**A table of point defects in crystals that contain tungsten with change in volume per atom and distance to the site's neighbours**

Here are 16 point defects in crystals that contain tungsten. We calculated their change in volume per atom and distance to the site's neighbours with PBE+D3(BJ), using the unnamed plane-wave code.

```
crystal    crystal structure                      defect  change in volume (%)  mean distance to neighbours (Å)
NbVW2S8                 Pmm2  Cl-doped, cell of 24 atoms                 -1.47                             2.47
NbWTe2Se2              P-6m2                      25% Sb                 -1.39                             2.95
W3MoTe4S4                 Pm   P-doped, cell of 24 atoms                 -1.22                             2.42
WMoTe2Se2                 Pm                    6.25% Sb                 -0.35                             2.76
WMoS4                  P-3m1  Re-doped, cell of 48 atoms                 -0.34                             2.39
NbWSe4                 P-6m2                    2.78% Cl                 -0.31                             2.48
W4SeS7                  P3m1  As-doped, cell of 48 atoms                 -0.30                             2.55
NbWS4                  P-6m2                      25% Ta                  0.09                             2.45
VWSe2S2                 P3m1  Nb-doped, cell of 24 atoms                  0.76                             2.50
NbW3Te8                   Pm  Sn-doped, cell of 48 atoms                  1.33                             2.97
WS2                      R3m                    7.14% Sb                  1.71                             2.73
WMo3S8                  Pmm2  Sb-doped, cell of 24 atoms                  2.21                             2.77
VWO4                   P-6m2   P-doped, cell of 24 atoms                  3.30                             2.40
WMoSe4                  C2/m  Bi-doped, cell of 24 atoms                  5.13                             2.76
WMoSeS3                 P3m1                      25% Bi                  5.14                             2.63
VWS4                   P-6m2                      25% Br                  5.26                             2.51
```

The distance to the site's neighbours runs from 2.39 Å for Re-doped WMoS4 up to 2.97 Å for Sn-doped NbW3Te8. What about the distance to the site's neighbours and the change in volume per atom? In this table I don't see a clear link between them.